Table of tantalum vacancies with outward shift of the neighbours and maximum shift of a host atom

The following table holds calculated outward shift of the neighbours and maximum shift of a host atom for 11 tantalum vacancies. VASP was used with PBEsol for all of them.

| crystal | crystal structure | defect | mean outward shift of neighbours (Å) | max. shift of a host atom (Å) |
|---|---|---|---|---|
| Ba2ZrTaO6 | Fm-3m | Ta vacancy, cell of 39 atoms | 0.14 | 0.23 |
| Ta2Si | I4/mcm | Ta vacancy, cell of 23 atoms | -0.02 | 0.18 |
| K2TaNbO6 | P4/mmm | Ta vacancy, cell of 39 atoms | 0.12 | 0.17 |
| ZrTaN2 | P-6m2 | Ta vacancy, cell of 35 atoms | 0.12 | 0.14 |
| K3Ta2NbO9 | P4/mmm | Ta vacancy, cell of 29 atoms | 0.08 | 0.13 |
| TaCrMo2N4 | P-6m2 | Ta vacancy, cell of 31 atoms | 0.04 | 0.11 |
| Ta2W2MoN5 | P3m1 | Ta vacancy (site 1 of 2), cell of 39 atoms | 0.05 | 0.10 |
| Ta3WN4 | P-6m2 | Ta vacancy (site 1 of 2), cell of 31 atoms | 0.06 | 0.10 |
| TaNb2P3 | Cm | Ta vacancy (site 1 of 2), cell of 35 atoms | -0.05 | 0.09 |
| TaNbC2 | P4/mmm | Ta vacancy, cell of 31 atoms | 0.01 | 0.06 |
| TaB2 | P6/mmm | Ta vacancy, cell of 23 atoms | -0.04 | 0.05 |

The largest outward shift of the neighbours in the table belongs to the Ta vacancy in Ba2ZrTaO6, at 0.14 Å. The smallest belongs to the Ta vacancy in TaNb2P3, at -0.05 Å. As a rule, a larger maximum shift of a host atom goes with a larger outward shift of the neighbours in this table.

Not every pair follows the trend. For the Ta vacancy in Ta2Si, the maximum shift of a host atom is 0.18 Å and the outward shift of the neighbours is -0.02 Å. For the Ta vacancy in Ta3WN4, they are 0.10 Å and 0.06 Å. So the Ta vacancy in Ta2Si has the larger maximum shift of a host atom but the smaller outward shift of the neighbours. Split the table into two groups. The 3 crystals that contain oxygen have a mean outward shift of the neighbours of 0.11 Å. The rest have a mean of 0.02 Å.